## Calculated change in volume per atom, distance to the site's neighbours and substitution energy for aluminium-doped crystals that contain nitrogen

For this part of the report we calculated the change in volume per atom, distance to the site's neighbours and substitution energy of 13 aluminium-doped crystals that contain nitrogen using PET-OMat-S in UPET 0.3.1, and the results are collected in the table.

```json
[
  {"crystal": "YScInN3", "crystal structure": "Imm2", "defect": "Al-doped, cell of 30 atoms", "change in volume (%)": -1.5, "mean distance to neighbours (Å)": 2.29, "substitution energy (eV)": -2.0},
  {"crystal": "YSc2In2N5", "crystal structure": "R-3m", "defect": "Al-doped, cell of 30 atoms", "change in volume (%)": -2.3, "mean distance to neighbours (Å)": 2.19, "substitution energy (eV)": -2.1},
  {"crystal": "Sc5InN6", "crystal structure": "P2/m", "defect": "Al-doped, cell of 24 atoms", "change in volume (%)": -1.9, "mean distance to neighbours (Å)": 2.19, "substitution energy (eV)": 2.2},
  {"crystal": "In3TlN4", "crystal structure": "P3m1", "defect": "Al-doped, cell of 32 atoms", "change in volume (%)": -2.4, "mean distance to neighbours (Å)": 1.97, "substitution energy (eV)": -2.4},
  {"crystal": "Zr3Ge3N8", "crystal structure": "C2", "defect": "Al-doped, cell of 28 atoms", "change in volume (%)": 0.0, "mean distance to neighbours (Å)": 1.97, "substitution energy (eV)": -1.7},
  {"crystal": "Ga5In3N8", "crystal structure": "P3m1", "defect": "Al-doped, cell of 48 atoms", "change in volume (%)": -0.4, "mean distance to neighbours (Å)": 1.95, "substitution energy (eV)": -1.8},
  {"crystal": "Zn3Si2GeN6", "crystal structure": "P31m", "defect": "Al-doped, cell of 36 atoms", "change in volume (%)": 0.3, "mean distance to neighbours (Å)": 1.93, "substitution energy (eV)": -0.5},
  {"crystal": "ZnSiN2", "crystal structure": "Pna2_1", "defect": "Al-doped, cell of 32 atoms", "change in volume (%)": 1.1, "mean distance to neighbours (Å)": 1.87, "substitution energy (eV)": 0.9},
  {"crystal": "Si3Ge3N8", "crystal structure": "Cc", "defect": "Al-doped, cell of 28 atoms", "change in volume (%)": 0.1, "mean distance to neighbours (Å)": 1.87, "substitution energy (eV)": -1.8},
  {"crystal": "SiGe3Sn2N8", "crystal structure": "Pm", "defect": "Al-doped, cell of 28 atoms", "change in volume (%)": -2.3, "mean distance to neighbours (Å)": 1.86, "substitution energy (eV)": -2.9},
  {"crystal": "Si2GeN4", "crystal structure": "Cc", "defect": "Al-doped, cell of 28 atoms", "change in volume (%)": 0.2, "mean distance to neighbours (Å)": 1.86, "substitution energy (eV)": -1.7},
  {"crystal": "Si5GeN8", "crystal structure": "Pm", "defect": "Al-doped, cell of 28 atoms", "change in volume (%)": 1.7, "mean distance to neighbours (Å)": 1.85, "substitution energy (eV)": 0.7},
  {"crystal": "SiGeN2O", "crystal structure": "Cm", "defect": "Al-doped, cell of 30 atoms", "change in volume (%)": 1.9, "mean distance to neighbours (Å)": 1.83, "substitution energy (eV)": 0.7}
]
```

Of all the crystals in the table, Al-doped SiGeN2O has the largest change in volume per atom (1.9 %) and Al-doped In3TlN4 the smallest (-2.4 %). In general, the change in volume per atom and the substitution energy go up together, although not in every case.

One case that goes against this is Al-doped Si2GeN4 compared with Al-doped Sc5InN6. With a change in volume per atom of 0.2 % against -1.9 %, Al-doped Si2GeN4 has the larger change in volume per atom, but its substitution energy of -1.7 eV is lower than the 2.2 eV of Al-doped Sc5InN6. For the 5 crystals in the table that contain indium, the mean change in volume per atom comes to -1.7 %. For all the others it is 0.4 %.

All defects here are neutral. Their energies are given for atoms exchanged with the pure elements.